I calculated the formation energy and density of 11 crystals of space group P3m1 with PBEsol in the unnamed plane-wave code and list the results in the table below.

\begin{tabular}{lrr}
\hline
crystal & formation energy (eV/atom) & density (g/cm³) \\
\hline
SiC2 & 0.26 & 3.3 \\
Ba4AlGa3Si4H4 & -0.49 & 4.7 \\
Al2Ga3BN6 & -0.86 & 4.9 \\
ScAlIn4As4N2 & -0.20 & 5.3 \\
AlIn3C2O2 & -0.24 & 5.8 \\
HfSi3Ge2C2 & 0.11 & 6.1 \\
MgHg2Te3 & -0.37 & 6.6 \\
HfSiC2 & -0.08 & 7.4 \\
Hg2TeSe & -0.16 & 8.0 \\
Fe3Co10Pd & 0.08 & 9.4 \\
Co3Pd4Sn4 & -0.23 & 10.3 \\
\hline
\end{tabular}

Sorting the crystals by density reveals no clear pattern in the formation energy. Among the crystals, 4 contain aluminium. Their mean formation energy is -0.45 eV/atom, compared with -0.06 eV/atom for the others. SiC2 shows the highest formation energy in the table, 0.26 eV/atom, while Al2Ga3BN6 shows the lowest, -0.86 eV/atom. Some of these crystals exist only on paper, and calculations like mine do not show whether all of them can be made.